Listed below are 6 crystals of space group I-4 together with their lattice parameter a, estimated Vickers hardness and minimum direct gap. Each value is the result of a PBEsol calculation performed in GPAW 26.7.0.

| crystal | a (Å) | estimated Vickers hardness (GPa) | minimum direct gap (eV) |
|---|---|---|---|
| Ga4InAs5 | 9.11 | 5.75 | 0.20 |
| Si9Ge | 8.64 | 9.10 | 1.15 |
| Si9Sn | 8.76 | 8.41 | 1.09 |
| Si4Ge5Sn | 8.94 | 7.65 | 1.10 |
| AlGa4As5 | 9.00 | 6.22 | 0.69 |
| Al4GaAs5 | 8.99 | 5.99 | 1.59 |

At the two ends of the range in estimated Vickers hardness are Ga4InAs5, with 5.75 GPa, and Si9Ge, with 9.10 GPa. There is a general tendency for the estimated Vickers hardness to be lower in crystals with a larger lattice parameter a. The tendency does not hold for AlGa4As5 and Al4GaAs5: with 9.00 Å the lattice parameter a of AlGa4As5 is larger than the 8.99 Å of Al4GaAs5, while the estimated Vickers hardness of AlGa4As5, 6.22 GPa, is higher than that of Al4GaAs5, 5.99 GPa. Dividing the table into the 3 crystals that contain silicon and the remainder gives mean estimated Vickers hardnesses of 8.39 GPa and 5.99 GPa, respectively.